For 14 crystals of space group R-3m, this entry gives transverse speed of sound, elastic constant C11 and bulk modulus as obtained from MACE-MPA-0+D3(BJ) calculations in MACE.

| crystal | transverse speed of sound (km/s) | C11 (GPa) | bulk modulus (GPa) |
|---|---|---|---|
| SiC5N8 | 6.45 | 662.07 | 306.3 |
| HfSi5N8 | 6.21 | 591.59 | 284.2 |
| MgGeN2 | 4.89 | 417.50 | 195.0 |
| Sc3In2N5 | 4.38 | 391.26 | 191.8 |
| LuAl2CNO | 4.33 | 380.92 | 189.0 |
| Zr3HfO8 | 3.55 | 363.53 | 245.3 |
| Zn2AlGa3O8 | 3.71 | 303.89 | 178.6 |
| AlGaCu2O4 | 3.41 | 247.68 | 162.2 |
| AlGaAu2O4 | 2.51 | 247.22 | 160.7 |
| Pb4BiSb3O14 | 2.60 | 203.27 | 130.5 |
| Cs2MgS2O6 | 2.38 | 109.08 | 45.2 |
| Cs2HgS2O6 | 1.19 | 70.87 | 37.1 |
| NaLaTe2 | 1.87 | 60.63 | 28.3 |
| NaN3 | 2.98 | 46.75 | 33.7 |

Crystals with a higher bulk modulus tend to have a higher elastic constant C11 as well. Compared with Sc3In2N5, Zr3HfO8 has a higher bulk modulus, 245.3 GPa against 191.8 GPa. Even so, its elastic constant C11 of 363.53 GPa is lower than that of Sc3In2N5, 391.26 GPa.